# Work function and density of states near the Fermi level of films with (100) faces

Each row of the table is one of 17 films with (100) faces, and the columns give the work function and density of states near the Fermi level. These values were obtained by calculation with LDA in VASP. The structures used here were relaxed beforehand with r2SCAN, another method.

| crystal | crystal structure | film | work function (eV) | DOS within 0.2 eV of the Fermi level (states/eV per atom) |
|---|---|---|---|---|
| NiCu2Ag(100) | I-4m2 | 3.7 Å | 4.95 | 0.6 |
| Ni2Cu5(100) | C2/m | 8.2 Å | 4.92 | 0.7 |
| NiPdGe2(100) | Pmn2_1 | 7.0 Å | 4.80 | 0.5 |
| Ti2NiIrSi2(100) | Pmn2_1 | 5.6 Å | 4.75 | 1.1 |
| Ag2Mo3(100) | C2/m | 6.8 Å | 4.67 | 1.2 |
| TiNiGe2(100) | Pmn2_1 | 7.7 Å | 4.60 | 0.6 |
| ThPt2Si2(100) | P4/nmm | 4.3 Å | 4.53 | 0.7 |
| Nb2Mo3(100) | C2/m | 6.5 Å | 4.33 | 1.2 |
| CaPd2Ge2(100) | I4/mmm | 8.5 Å | 4.32 | 0.5 |
| LaRhGe3(100) | I4mm | 6.6 Å | 4.20 | 0.4 |
| HfVSi(100) | P4/nmm | 3.6 Å | 4.18 | 1.3 |
| In(100) | I4/mmm | 16.8 Å | 4.11 | 0.4 |
| Nb2Ni(100) | I4/mcm | 6.2 Å | 3.85 | 1.5 |
| LaMg2Zn2(100) | I4/mmm | 8.6 Å | 3.49 | 0.8 |
| YScSb(100) | P4/nmm | 4.3 Å | 3.47 | 1.8 |
| Ti5VN6(100) | C2/m | 18.8 Å | 3.40 | 0.5 |
| CaN2(100) | I4/mmm | 5.3 Å | 2.90 | 0.6 |

The largest work function belongs to NiCu2Ag(100) (4.95 eV), the smallest to CaN2(100) (2.90 eV). The work function and the density of states near the Fermi level do not follow each other in any clear way across these crystals. A mean work function of 4.64 eV for the 6 crystals that contain nickel stands against 3.96 eV for all the others. LaMg2Zn2(100) and YScSb(100) have nearly the same work function, 3.49 eV and 3.47 eV, but clearly different density of states near the Fermi level: 0.8 states/eV per atom against 1.8 states/eV per atom.